**Crystals of space group Cmc2_1: computed lattice parameter c and mean nearest-neighbour distance**

The table below lists the lattice parameter c and mean nearest-neighbour distance of 7 crystals of space group Cmc2_1, all calculated with PBEsol+D3 in SIESTA.

| crystal | c (Å) | mean nearest-neighbour distance (Å) |
|---|---|---|
| CsKS3 | 7.4065 | 2.572 |
| Mg2CdS3 | 6.5178 | 2.453 |
| Cs2PbO3 | 6.0532 | 2.382 |
| Zn2CdO3 | 5.2906 | 1.998 |
| AlIn2N3 | 5.5107 | 1.981 |
| Na2SiO3 | 4.7703 | 1.845 |
| Si2N2O | 4.8327 | 1.677 |

CsKS3 has the largest lattice parameter c in the table, 7.4065 Å, and Na2SiO3 the smallest lattice parameter c, 4.7703 Å. Where the lattice parameter c is larger, the mean nearest-neighbour distance is mostly larger too. An exception to the tendency is found in AlIn2N3 and Zn2CdO3, where the lattice parameter c is larger for AlIn2N3 (5.5107 Å versus 5.2906 Å) while the mean nearest-neighbour distance of AlIn2N3 is smaller (1.981 Å versus 1.998 Å). The 4 crystals that contain oxygen have a mean lattice parameter c of 5.2367 Å, the others one of 6.4783 Å.